**Table of densities of states near the Fermi level: crystals that contain germanium**

For 9 crystals that contain germanium, the densities of states near the Fermi level were calculated with revPBE, using GPAW. The values are collected below. These values rest on structures relaxed earlier with PBEsol. The mean atomic mass needs no calculation of the crystal. It is fixed by the chemical formula.

<table>
<tr><th>crystal</th><th>mean atomic mass (u)</th><th>DOS within 0.2 eV of the Fermi level (states/eV per atom)</th></tr>
<tr><td>Ge3Pb4C (Amm2)</td><td>132.34</td><td>0.264</td></tr>
<tr><td>TiNbSi2Ge2 (F222)</td><td>57.03</td><td>0.273</td></tr>
<tr><td>TiTaSi2Ge2 (C2)</td><td>71.71</td><td>0.283</td></tr>
<tr><td>ZrTiSiGe (P2_1/m)</td><td>59.95</td><td>0.392</td></tr>
<tr><td>AlGe2Sn (Pmm2)</td><td>72.74</td><td>0.395</td></tr>
<tr><td>VGaGeC (R3m)</td><td>51.33</td><td>0.676</td></tr>
<tr><td>ZrVSiGe (Pm)</td><td>60.72</td><td>0.676</td></tr>
<tr><td>NiIrRuGe (P4mm)</td><td>106.15</td><td>0.958</td></tr>
<tr><td>Ta3V3GaGe (R3)</td><td>104.75</td><td>1.488</td></tr>
</table>

In this table the mean atomic mass and the density of states near the Fermi level show no clear relation. For NiIrRuGe the mean atomic mass is 106.15 u and the density of states near the Fermi level 0.958 states/eV per atom. For Ta3V3GaGe the mean atomic mass is about the same, 104.75 u, but the density of states near the Fermi level is 1.488 states/eV per atom. No crystal here has a density of states near the Fermi level above that of Ta3V3GaGe, which is 1.488 states/eV per atom, and none has one below that of Ge3Pb4C, which is 0.264 states/eV per atom. The mean density of states near the Fermi level is 0.947 states/eV per atom for the 3 crystals that contain vanadium and 0.427 states/eV per atom for those that do not.